### Formation energy, volume per atom and density of crystals that contain chlorine

Listed below are 11 crystals that contain chlorine with their formation energy, volume per atom and density, as computed with rVV10 in the unnamed plane-wave code. The mean atomic mass given in the table derives from the formula alone.

```
crystal,formation energy (eV/atom),volume per atom (Å³),mean atomic mass (u),density (g/cm³)
As2H2C9S2Cl2 (P-1),0.114,15.87,23,2.4
MnPbCl6 (Pmma),-0.949,26.68,59,3.7
Ag2ReCl6 (R-3),-0.730,23.34,68,4.9
P2H2C9S2Cl2 (P-1),0.060,15.10,18,2.0
ZnIn2P2Cl2 (R3m),-0.417,26.49,61,3.8
CuAgTcCl6 (R3),-0.722,22.14,53,4.0
AgAuTcCl6 (R3),-0.616,22.81,68,5.0
Mn2PCl (P3m1),-0.244,20.96,44,3.5
H2SeC6S2Cl2 (P-1),0.068,15.82,22,2.3
Sb2H2C9S2Cl2 (P-1),0.159,17.17,29,2.8
H7C14N2Cl (P-1),-0.022,10.63,10,1.6
```

The table shows a tendency for the volume per atom to rise with the mean atomic mass. Although AgAuTcCl6 has a higher mean atomic mass than MnPbCl6 (68 u and 59 u), its volume per atom of 22.81 Å³ is smaller than the 26.68 Å³ of MnPbCl6. The volume per atom is largest for MnPbCl6, at 26.68 Å³, and smallest for H7C14N2Cl, at 10.63 Å³.

Such results leave open whether every crystal listed can be synthesized. Several are hypothetical structures.